Selected crystals that contain hafnium: calculated band gap, density and mean nearest-neighbour distance

Values of band gap, density and mean nearest-neighbour distance are given for 9 crystals that contain hafnium. They were obtained from PBEsol0 calculations run in the unnamed plane-wave code.

```json
[
  {"crystal": "HfSe2", "structure": "Pca2_1", "band gap (eV)": 2.070, "density (g/cm³)": 8.393, "mean nearest-neighbour distance (Å)": 2.62},
  {"crystal": "HfS2", "structure": "Pca2_1", "band gap (eV)": 2.535, "density (g/cm³)": 6.991, "mean nearest-neighbour distance (Å)": 2.51},
  {"crystal": "HfPb3O8", "structure": "Immm", "band gap (eV)": 2.284, "density (g/cm³)": 9.745, "mean nearest-neighbour distance (Å)": 2.10},
  {"crystal": "HfPbO4", "structure": "I4_1md", "band gap (eV)": 3.199, "density (g/cm³)": 9.651, "mean nearest-neighbour distance (Å)": 2.08},
  {"crystal": "Hf3PbO8", "structure": "Immm", "band gap (eV)": 3.940, "density (g/cm³)": 9.550, "mean nearest-neighbour distance (Å)": 2.08},
  {"crystal": "HfO2", "structure": "rutile", "band gap (eV)": 6.388, "density (g/cm³)": 9.449, "mean nearest-neighbour distance (Å)": 2.08},
  {"crystal": "HfO2", "structure": "Pca2_1", "band gap (eV)": 6.829, "density (g/cm³)": 10.706, "mean nearest-neighbour distance (Å)": 2.05},
  {"crystal": "HfZnO3", "structure": "R-3", "band gap (eV)": 6.532, "density (g/cm³)": 8.589, "mean nearest-neighbour distance (Å)": 2.02},
  {"crystal": "HfZn2SnO6", "structure": "R3", "band gap (eV)": 5.069, "density (g/cm³)": 7.769, "mean nearest-neighbour distance (Å)": 2.02}
]
```

No crystal in the table exceeds HfO2 (Pca2_1) in band gap (6.829 eV), and none falls below HfSe2 (2.070 eV). The table shows a broad inverse relation between mean nearest-neighbour distance and band gap: a larger mean nearest-neighbour distance usually accompanies a smaller band gap. An exception is HfO2 (Pca2_1): its mean nearest-neighbour distance is larger than that of HfZn2SnO6 (2.05 Å against 2.02 Å), yet its band gap is larger (6.829 eV against 5.069 eV). The 3 crystals that contain lead have a mean band gap of 3.141 eV, the remaining ones 4.904 eV.